A table of formation energy and minimum direct gap for crystals that contain gallium

The table below collects the formation energy and minimum direct gap for 14 crystals that contain gallium, computed with LDA in CP2K 2026.2.

| crystal | structure | formation energy (eV/atom) | minimum direct gap (eV) |
|---|---|---|---|
| AlGa3Sb4 | P3m1 | −0.1490 | 0.163 |
| Al2GaInSb4 | Cm | −0.1552 | 0.469 |
| YScGaN3 | I4mm | −1.5107 | 0.517 |
| GaInN2 | Cm | −0.4520 | 0.536 |
| AlGa5As6 | Pm | −0.3574 | 0.630 |
| Ga3AlAs4 | Cm | −0.3612 | 0.634 |
| YAlGa2As4 | Pm | −0.4284 | 0.706 |
| Ga2AsP | Pmn2_1 | −0.3740 | 1.016 |
| Al2GaIn2P5 | Imm2 | −0.4191 | 1.394 |
| AlGaInP3 | Imm2 | −0.4111 | 1.402 |
| AlGaCu2O4 | P2/m | −1.9288 | 1.490 |
| VGaSi2O8 | I-4m2 | −2.5125 | 1.500 |
| Sc2GaBiO6 | Cm | −2.7089 | 2.285 |
| MgScGaO4 | R3m | −2.9524 | 3.340 |

Nothing in the table has a formation energy above that of AlGa3Sb4, −0.1490 eV/atom, or below that of MgScGaO4, −2.9524 eV/atom. On the whole, minimum direct gap and formation energy pull in opposite directions, in the sense that crystals whose minimum direct gap is larger mostly have a lower formation energy. Not every pair fits. With 1.016 eV, Ga2AsP has a larger minimum direct gap than YScGaN3 (0.517 eV), and still its formation energy of −0.3740 eV/atom is higher than that of YScGaN3, −1.5107 eV/atom. On average, the 4 crystals that contain oxygen come to a formation energy of −2.5257 eV/atom, while the remaining crystals average −0.4618 eV/atom.